# Computed maximum zone-centre phonon frequency without LO shift, minimum optical phonon frequency and density of states near the Fermi level of elemental crystals

Here are 10 elemental crystals. For each one we give the maximum zone-centre phonon frequency without LO shift, minimum optical phonon frequency and density of states near the Fermi level, calculated with PBEsol in SIESTA.

```
crystal,structure,"max. phonon at Γ, no LO shift (cm⁻¹)",min. optical phonon at Γ (cm⁻¹),DOS within 0.2 eV of the Fermi level (states/eV per atom)
Sn,P6_3/mmc,194.2,27.8,0.037
Zn,hcp,252.8,104.9,0.170
Au,P6_3/mmc,160.2,25.2,0.285
Cu,P6_3/mmc,268.5,80.6,0.303
Sn,I4_1/amd,138.6,47.7,0.469
Li,hcp,332.4,135.9,0.488
Ti,P6/mmm,225.7,133.9,0.939
Zr,P6/mmm,151.6,68.1,0.955
Sc,hcp,224.0,133.0,1.914
Ni,hcp,301.2,165.3,1.966
```

The density of states near the Fermi level spans a range from 0.037 states/eV per atom for Sn (P6_3/mmc) to 1.966 states/eV per atom for Ni. Compare the density of states near the Fermi level with the minimum optical phonon frequency. On the whole, a higher density of states near the Fermi level comes with a higher minimum optical phonon frequency. The tendency does not always hold. For Sn (I4_1/amd) the density of states near the Fermi level is 0.469 states/eV per atom, for Zn it is 0.170 states/eV per atom. The minimum optical phonon frequency of Sn (I4_1/amd) is 47.7 cm⁻¹, which is lower than the 104.9 cm⁻¹ of Zn.